### Crystals of three elements compared by maximum atomic spin moments

The rows hold 8 crystals of three elements. Their maximum atomic spin moments are calculated values, obtained with HSE06 in VASP. All crystal structures had been relaxed with r2SCAN before these calculations. The mean atomic mass is not a calculated result. It follows from the formula.

| crystal | mean atomic mass (u) | max. spin moment of an atom (μB) |
|---|---|---|
| NiSnO3 (R3c) | 45.08 | 1.697 |
| Sc2Os2O7 (Fd-3m) | 52.94 | 1.710 |
| ZnCuO2 (P4/nmm) | 40.23 | 0.761 |
| KFeSe2 (C2/c) | 63.22 | 3.623 |
| CaNiO2 (P4/mmm) | 32.69 | 0.001 |
| CaMnO2 (Pmmn) | 31.75 | 4.570 |
| TlCoF3 (P4/mmm) | 64.06 | 2.786 |
| TaFeO4 (Cmcm) | 50.13 | 4.255 |

The largest maximum atomic spin moment belongs to CaMnO2 (4.570 μB), and the smallest maximum atomic spin moment to CaNiO2 (0.001 μB). The maximum atomic spin moment does not follow the mean atomic mass in any clear way.